Reading a table of volume per atom and effective hole mass for crystals that contain molybdenum

Each row of the table is one of 10 crystals that contain molybdenum, and the columns give the volume per atom and effective hole mass. These values were obtained by calculation with PBE+D3(BJ) in GPAW.

| crystal | volume per atom (Å³) | hole mass (mₑ) |
|---|---|---|
| MoTeSe (P-3m1) | 21.78 | 1.107 |
| Mo2TeSe3 (Cm) | 20.78 | 1.058 |
| Mo2TeSe2S (P2_1/m) | 20.62 | 1.141 |
| WMoSe4 (Pmma) | 19.75 | 0.903 |
| MoSe2 (R3m) | 19.63 | 0.885 |
| W2Mo2Se5S3 (Pm) | 18.88 | 0.854 |
| W3MoSe4S4 (P3m1) | 18.52 | 0.764 |
| Mo2SeS3 (Cm) | 17.87 | 0.740 |
| WMo3S8 (Cmcm) | 17.30 | 0.703 |
| WMoO4 (Cm) | 11.42 | 0.479 |

As a rough rule, crystals with a larger effective hole mass also tend to have a larger volume per atom. Mo2TeSe2S and MoTeSe run against this tendency. Mo2TeSe2S has the larger effective hole mass of the two (1.141 mₑ and 1.107 mₑ), while its volume per atom is smaller (20.62 Å³ and 21.78 Å³). If we take only the crystals that contain tellurium, there are 3 of them, and their mean effective hole mass is 1.102 mₑ. The remaining ones come to 0.761 mₑ.